Density and longitudinal speed of sound across crystals of three elements

The table lists the density and longitudinal speed of sound of 11 crystals of three elements, all calculated with HSE06 in the unnamed code.

| crystal | structure | density (g/cm³) | longitudinal speed of sound (km/s) |
|---|---|---|---|
| NbVMo2 | F-43m | 9.127 | 5.77 |
| VW2N3 | R32 | 13.443 | 7.34 |
| InCuO2 | R-3m | 6.368 | 5.51 |
| Ta2IrW | Heusler | 18.788 | 4.95 |
| Ti3VC4 | I4/mmm | 5.242 | 10.64 |
| PNO | I2_12_12_1 | 2.665 | 7.08 |
| AlGa2Co2 | P-3m1 | 7.153 | 5.98 |
| Zr2VC3 | P-3m1 | 6.536 | 8.93 |
| W2Si3Ge | Amm2 | 10.558 | 6.88 |
| MgHgTe2 | I-42d | 5.773 | 3.16 |
| Co2IrSn3 | Cmmm | 10.513 | 5.06 |

In these data, the density does not follow the longitudinal speed of sound in any clear way. Averaged over the 4 crystals that contain vanadium, the longitudinal speed of sound is 8.17 km/s. The remaining crystals average 5.52 km/s. The longitudinal speed of sound spans from 3.16 km/s for MgHgTe2 to 10.64 km/s for Ti3VC4.